### Calculated minimum direct gap and volume per atom of crystals of two elements

Below are the minimum direct gap and volume per atom of 11 crystals of two elements. The values come from optB88-vdW calculations done in SIESTA, not from measurement. The mean atomic mass is listed for reference and follows from the formula, not from any calculation.

| crystal | structure | minimum direct gap (eV) | mean atomic mass (u) | volume per atom (Å³) |
|---|---|---|---|---|
| SiO2 | rutile | 4.930 | 20.0 | 8.1 |
| ZnO | rock salt | 2.196 | 40.7 | 9.9 |
| Sc2O3 | P-3m1 | 3.838 | 27.6 | 11.2 |
| SiO2 | Pccn | 5.467 | 20.0 | 13.8 |
| KH | rock salt | 3.484 | 20.1 | 22.2 |
| ZnSe | wurtzite | 1.173 | 72.2 | 24.1 |
| NbCl4 | C2/m | 0.996 | 46.9 | 24.6 |
| MgSe | P4_2/mnm | 2.628 | 51.6 | 28.1 |
| SiSe2 | Ibam | 1.798 | 62.0 | 28.6 |
| KS | P-62m | 1.656 | 35.6 | 30.3 |
| BaSe | rock salt | 2.567 | 108.2 | 36.6 |

Of all entries, BaSe has the largest volume per atom (36.6 Å³), while SiO2 (rutile) has the smallest (8.1 Å³). As a rule, the volume per atom tends to be larger where the mean atomic mass is higher. An example that does not fit is ZnSe, whose mean atomic mass (72.2 u) is higher than that of KS (35.6 u), although its volume per atom (24.1 Å³) is smaller than that of KS (30.3 Å³). Comparing ZnO with KH gives another case of this kind. The mean atomic mass is higher for ZnO, 40.7 u against 20.1 u for KH, but the volume per atom of ZnO, at 9.9 Å³, is smaller than the 22.2 Å³ found for KH. Averaged over the 4 crystals that contain oxygen, the volume per atom is 10.8 Å³. For the rest it is 27.8 Å³.